Sheets that contain selenium and their calculated energy above the bulk and layer spacing

The table summarizes the energy above the bulk and layer spacing computed for 15 sheets that contain selenium, using the SevenNet-l3i5+D3(BJ) method as implemented in SevenNet 0.13.0.

| crystal | form | energy above the bulk (J/m²) | layer spacing (Å) |
|---|---|---|---|
| AlSe | 2 layers | 0.306 | 5.27 |
| Sn3Se2S4 | 2 layers | 0.330 | 5.89 |
| Mo3Se2S4 | 2 layers | 0.536 | 6.12 |
| SnSe2 | 3 layers | 0.344 | 6.14 |
| MoSeS | 2 layers | 0.537 | 6.17 |
| Mo4Se7S | 2 layers | 0.545 | 6.32 |
| MoSe2 | 4 layers | 0.545 | 6.45 |
| As2Se3 | 3 layers | 0.442 | 6.61 |
| In2SeS | 2 layers | 0.271 | 8.35 |
| ZrHfSeS5 | 2 layers | 0.347 | 9.04 |
| Bi2Se3 | 2 layers | 0.391 | 9.54 |
| BiSb3Te2Se4 | 2 layers | 0.415 | 9.56 |
| Bi2TeSeS | 2 layers | 0.421 | 9.59 |
| ScSbTeSe2 | 3 layers | 0.409 | 9.60 |
| Sb4Te3Se3 | 3 layers | 0.429 | 9.73 |

No clear relation between energy above the bulk and layer spacing is apparent in this set. A mean energy above the bulk of 0.541 J/m² is found for the 4 crystals that contain molybdenum, and of 0.373 J/m² for the others.